The values of volume per atom and band gap in this table are calculated, not measured. They come from rev-vdW-DF2 runs in Quantum ESPRESSO 7.5 for 9 crystals of space group C2/m that contain sulfur.

```
crystal,volume per atom (Å³),band gap (eV)
Hg3Bi2S2Cl8,26.954,2.8
Cd3Bi2S2Cl8,26.392,2.6
Zn3Bi2S2Cl8,23.965,2.6
ZrHf4S10,22.203,0.9
Zr2Hf3S10,22.327,0.8
PtSnS4,21.130,0.7
CoPS3,17.349,0.0
Nb2PdS6,19.261,0.0
PtSeS,19.380,0.0
```

- Split the table into the 3 crystals that contain chlorine and the rest. The mean band gap is 2.7 eV for the first group and 0.4 eV for the second.
- The volume per atom and the band gap tend to rise together. Some crystals do not follow this.
- Zr2Hf3S10 has a larger volume per atom than ZrHf4S10, at 22.327 Å³ against 22.203 Å³. Yet its band gap is smaller, at 0.8 eV against 0.9 eV.

Calculations of this kind do not show whether all of these crystals can be made. Some exist only on paper.